### Computed band gaps for crystals that contain oxygen

The band gaps given here for 20 crystals that contain oxygen are results of TPSS calculations run in VASP. The structures were not relaxed with the method used here but with PBE. The mean atomic mass is given by the composition and needs no calculation.

| crystal | structure | mean atomic mass (u) | band gap (eV) |
|---|---|---|---|
| TiRuPb2O6 | P4/mmm | 65.93 | 0.000 |
| HfTiO2 | P-6 | 64.59 | 0.000 |
| Ba2CaOsO6 | Fm-3m | 60.10 | 0.000 |
| Fe4S3O3 | R32 | 36.76 | 0.000 |
| NbIr2WO8 | Pmmm | 65.76 | 0.000 |
| TaNb3O8 | Pmmm | 48.97 | 0.000 |
| TaVO5 | I4mm | 44.56 | 0.215 |
| CaPt3PbO8 | R3m | 73.89 | 0.549 |
| ScIn3O6 | P-3m1 | 48.54 | 1.174 |
| HfZn2PbO6 | R3 | 61.24 | 1.528 |
| MgZnO2 | P3m1 | 30.42 | 1.752 |
| HfSnO4 | P-4m2 | 60.20 | 1.834 |
| BaSrTi2O6 | Amm2 | 41.67 | 1.911 |
| CeO2 | fluorite | 57.37 | 1.955 |
| NbInSn2O6 | Amm2 | 54.11 | 2.070 |
| Ga2O3 | R-3c | 37.49 | 2.439 |
| Hf3SnO8 | C2/m | 65.18 | 2.737 |
| BaTiSnPbO6 | P4/nmm | 60.71 | 2.946 |
| KHf2BiO6 | Amm2 | 70.11 | 3.557 |
| LaLuAl2O6 | R32 | 46.38 | 5.127 |

In this set, the mean atomic mass does not follow the band gap in any clear way.